## Calculated formation energies for crystals of space group P3m1

For 14 crystals of space group P3m1 we have calculated the formation energies with PBE+D3(BJ), using VASP, and the results are collected in the following table. The mean atomic mass in the table is not a result of the calculations but follows directly from the formula.

```
crystal	formation energy (eV/atom)	mean atomic mass (u)
Be2BiBr	0.26	76.73
Al3B5As8	0.23	45.90
TaBiPI	0.09	136.95
Bi8TeSe3	-0.15	169.70
WSnSe3S	-0.28	95.25
InAgIBr	-0.42	107.37
NbMo3Te4Se4	-0.49	100.59
Ga2In2Se3S	-0.51	79.76
Mo4TeSe5S2	-0.69	80.86
NbSnS4	-0.78	56.64
HfTiPtSe6	-0.92	99.47
Zr3Te5S	-1.01	104.86
Hf2TiTa2Se10	-1.05	103.76
Zr5Se3S7	-1.56	61.16
```

- In the table, Be2BiBr has the highest formation energy and Zr5Se3S7 the lowest, with values of 0.26 eV/atom and -1.56 eV/atom respectively.
- The formation energy does not appear to follow the mean atomic mass in any clear way across this table.
- For the 3 crystals that contain bismuth, the mean formation energy is 0.07 eV/atom, and for all the others it is -0.68 eV/atom.

Calculations of this kind do not tell us whether all of these crystals can actually be made, and some of them exist only on paper.